The calculations used PET-OMAD-S in UPET and cover 14 crystals that contain mercury. For each, the table gives the formation energy, elastic constant C12 and elastic constant C33.

| crystal | formation energy (eV/atom) | C12 (GPa) | C33 (GPa) |
|---|---|---|---|
| Cd2HgS3 (P3m1) | -0.48 | 49.57 | 91 |
| Ba2HgH6 (I4/mmm) | -0.33 | 7.95 | 45 |
| HfGaHg (P-6m2) | -0.22 | 112.05 | 165 |
| Cd4Hg2Se5S (P3m1) | -0.45 | 44.99 | 82 |
| Hg5Te2Se3 (R3m) | -0.16 | 36.59 | 74 |
| Zn4GaHgOs2 (R-3m) | 0.37 | 140.36 | 258 |
| Zn8Hg2Te4SeS5 (R3m) | -0.49 | 38.43 | 114 |
| In2HgTe4 (I-42m) | -0.26 | 24.65 | 39 |
| Hg8SeS7 (P3m1) | -0.19 | 51.60 | 88 |
| BaHg2As2 (I4/mmm) | -0.44 | 35.22 | 86 |
| HgSnAsN (R3m) | 0.43 | 79.27 | 110 |
| Cd3Hg3SeS5 (P3m1) | -0.40 | 51.14 | 91 |
| Zn3Hg3TeSe2S3 (P31m) | -0.41 | 46.06 | 106 |
| Ga2HgTe4 (I-4) | -0.26 | 18.40 | 48 |

Across the table, the elastic constant C33 spans from 39 GPa for In2HgTe4 up to 258 GPa for Zn4GaHgOs2. Crystals with a higher elastic constant C33 tend to have a higher elastic constant C12 as well. The tendency does not hold for Zn8Hg2Te4SeS5 and Hg8SeS7. Although Zn8Hg2Te4SeS5 has a higher elastic constant C33, 114 GPa compared with 88 GPa, its elastic constant C12 of 38.43 GPa is lower than the 51.60 GPa of Hg8SeS7. Averaged over the 3 crystals that contain zinc, the elastic constant C33 is 159 GPa, against 84 GPa for the rest.